For each of 8 films with (010) faces that contain oxygen, the following table gives the mean nearest-neighbour distance and surface energy as calculated with PET-MAD-S 1.6 in UPET.

\begin{tabular}{lrrrr}
\hline
crystal & crystal structure & film & mean nearest-neighbour distance (Å) & surface energy (J/m²) \\
\hline
VTlO3(010) & Pbcm & 11.0 Å & 1.88 & 0.265 \\
IrMoO5(010) & Amm2 & 5.9 Å & 1.87 & 0.976 \\
SiGeO4(010) & Cmmm & 6.1 Å & 1.77 & 0.979 \\
NbWO4(010) & Cmmm & 14.1 Å & 1.97 & 1.391 \\
LuTaO4(010) & Pc & 10.1 Å & 1.97 & 1.020 \\
KClO3(010) & P2\_1/m & 14.0 Å & 1.74 & 0.237 \\
GeSnO4(010) & P2\_1/c & 9.4 Å & 1.88 & 1.235 \\
Cd2SnO4(010) & Pbam & 10.0 Å & 2.10 & 1.075 \\
\hline
\end{tabular}

Among these crystals, Cd2SnO4(010) has the largest mean nearest-neighbour distance, 2.10 Å, and KClO3(010) the smallest mean nearest-neighbour distance, 1.74 Å. There is a general tendency for the surface energy to be higher where the mean nearest-neighbour distance is larger. One deviation concerns VTlO3(010) and SiGeO4(010), where the mean nearest-neighbour distance is larger for VTlO3(010) (1.88 Å, compared with 1.77 Å for SiGeO4(010)) but the surface energy of VTlO3(010) (0.265 J/m²) is lower than that of SiGeO4(010) (0.979 J/m²). Likewise, LuTaO4(010) shows the larger mean nearest-neighbour distance when compared with GeSnO4(010) (1.97 Å and 1.88 Å, respectively), but its surface energy is lower (1.020 J/m² against 1.235 J/m²). The crystals VTlO3(010) and IrMoO5(010) have almost the same mean nearest-neighbour distance, 1.88 Å and 1.87 Å, but clearly different values of surface energy, 0.265 J/m² and 0.976 J/m².